# Table of Poisson's ratio and minimum optical phonon frequency for crystals that contain titanium

Listed below are 8 crystals that contain titanium with their Poisson's ratio and minimum optical phonon frequency. These are calculated values, obtained with rev-vdW-DF2 in CP2K 2026.2.

```
crystal           Poisson's ratio  min. optical phonon at Γ (cm⁻¹)
TiNbCN (P4/mmm)             0.231                           236.19
TiB2 (P6/mmm)               0.121                           517.06
ZrTiC2 (P4/mmm)             0.210                           240.17
TiAlC2 (P4/mmm)             0.283                           202.77
Hf3TiTe8 (R-3m)             0.284                            26.52
Ti2Se3S (P3m1)              0.313                            33.23
TiS2 (CdI2 type)            0.215                           152.08
TiSiC2 (P-6m2)              0.343                          −277.68
```

The highest Poisson's ratio belongs to TiSiC2 (0.343), and the lowest Poisson's ratio to TiB2 (0.121). Crystals with a higher minimum optical phonon frequency tend, on the whole, to have a lower Poisson's ratio. For TiNbCN and TiS2 the tendency is reversed. The minimum optical phonon frequency is 236.19 cm⁻¹ for TiNbCN and 152.08 cm⁻¹ for TiS2, while the Poisson's ratio is 0.231 and 0.215, so that the Poisson's ratio of TiNbCN is higher despite its higher minimum optical phonon frequency.

For the phonon frequencies in the table, a minus sign marks an imaginary frequency. A structure with such a frequency is not stable as it stands.